Below are the elastic constant C12, Debye temperature and Young's modulus of 15 crystals that contain arsenic. They were calculated with SevenNet-l3i5. The program was SevenNet. Unlike the other columns, the mean atomic mass does not come from the calculations. It is read off the formula.

```
crystal        structure  C12 (GPa)  mean atomic mass (u)  elastic Debye temperature (K)  Young's modulus (GPa)
Al4AsP3              R3m       57.6                    34                         456.03                    101
VNiAs       half-Heusler       94.0                    62                         250.16                     64
Al6AsN5             P31m      122.4                    26                         688.16                    204
MgCdPb2As4           I-4       43.3                   106                         159.67                     35
Rb3As5O9            P31m       11.8                    46                         155.58                     15
Al3AsPN             P3m1       67.9                    33                         381.32                     74
In3Sb2As            P3m1       31.2                   110                         167.21                     38
Al2AsP              R-3m       58.0                    40                         407.02                    101
In3AsPN             P3m1       41.9                    77                         256.40                     70
ScAlAs2           P4/mmm       60.7                    55                         311.76                     79
B5SbAs4              R3m       76.9                    48                         454.03                    154
Na3AsSe3             R3c       16.0                    54                         151.00                     17
CdGeAsP              R3m       40.3                    73                         212.86                     44
Ga7As5N2             R3m       58.4                    64                         260.23                     63
GaInAs2             P3m1       33.1                    84                         241.67                     63
```

As a rule, a higher Young's modulus goes with a higher elastic constant C12 in this table. Compare Al4AsP3 with VNiAs. The Young's modulus is higher for Al4AsP3 (101 GPa against 64 GPa). The elastic constant C12 is lower for Al4AsP3 (57.6 GPa against 94.0 GPa). This runs against the tendency. VNiAs has a Young's modulus of 64 GPa, close to the 63 GPa of GaInAs2. Its elastic constant C12 of 94.0 GPa is clearly apart from the 33.1 GPa of GaInAs2. The elastic constant C12 ranges from 11.8 GPa for Rb3As5O9 to 122.4 GPa for Al6AsN5.